Calculations with r2SCAN in VASP gave the maximum shift of a host atom and outward shift of the neighbours of 16 germanium vacancies in crystals that contain germanium. The table shows the results.

```
crystal    crystal structure                                                                                         defect  max. shift of a host atom (Å)  mean outward shift of neighbours (Å)
ZnGeN2                   R3m                                                                   Ge vacancy, cell of 27 atoms                          0.431                                  0.30
ZrHfGe2O8                I-4                                                     Ge vacancy (site 2 of 2), cell of 23 atoms                          0.138                                  0.13
RuGeS                 Pmn2_1                                                                   Ge vacancy, cell of 23 atoms                          0.129                                  0.06
Nb3Ge                  Pm-3n                                                                   Ge vacancy, cell of 31 atoms                          0.026                                  0.02
SiGe5N8                  I-4                                                     Ge vacancy (site 1 of 2), cell of 27 atoms                          0.081                                  0.00
Si3Ge5                    Cm                                                     Ge vacancy (site 1 of 5), cell of 31 atoms                          0.351                                 −0.03
Ge7Sn5                    C2                                                     Ge vacancy (site 1 of 4), cell of 23 atoms                          0.922                                 −0.09
SiGe2                   C2/m  Ge vacancy (next to 2 Ge and 2 Si), +0.5% biaxial strain in the (001) plane, cell of 35 atoms                          0.250                                 −0.14
Si3Ge                   P3m1                                                                   Ge vacancy, cell of 35 atoms                          0.218                                 −0.16
SiGe7                    R3m                                                     Ge vacancy (site 2 of 7), cell of 31 atoms                          0.381                                 −0.16
Si3GeSnC3                 Cm                                                                   Ge vacancy, cell of 31 atoms                          0.318                                 −0.18
Si5Ge3                  Amm2                                                     Ge vacancy (site 1 of 2), cell of 31 atoms                          0.263                                 −0.23
Si5Ge7                    Pm                                                     Ge vacancy (site 5 of 7), cell of 23 atoms                          0.464                                 −0.30
Si6GeSn                  R3m                                                                   Ge vacancy, cell of 31 atoms                          1.222                                 −0.37
GeSn                    P3m1                                                     Ge vacancy (site 2 of 3), cell of 23 atoms                          2.188                                 −0.54
Si3Ge3Sn2                 Pm                                           Ge vacancy (next to 2 Ge and 2 Si), cell of 31 atoms                          2.248                                 −0.63
```

The Ge vacancy in Si3Ge3Sn2 has the largest maximum shift of a host atom in the table, 2.248 Å. The Ge vacancy in Nb3Ge has the smallest, 0.026 Å. The outward shift of the neighbours and the maximum shift of a host atom tend to move in opposite directions. A larger outward shift of the neighbours usually goes with a smaller maximum shift of a host atom. The Ge vacancy in ZnGeN2 and the Ge vacancy in Si3Ge go against this trend. The Ge vacancy in ZnGeN2 has the larger outward shift of the neighbours of the two, 0.30 Å against −0.16 Å. Yet its maximum shift of a host atom is larger: 0.431 Å against 0.218 Å. Among these crystals, 5 contain tin. Their mean maximum shift of a host atom is 1.380 Å. For the rest it is 0.248 Å.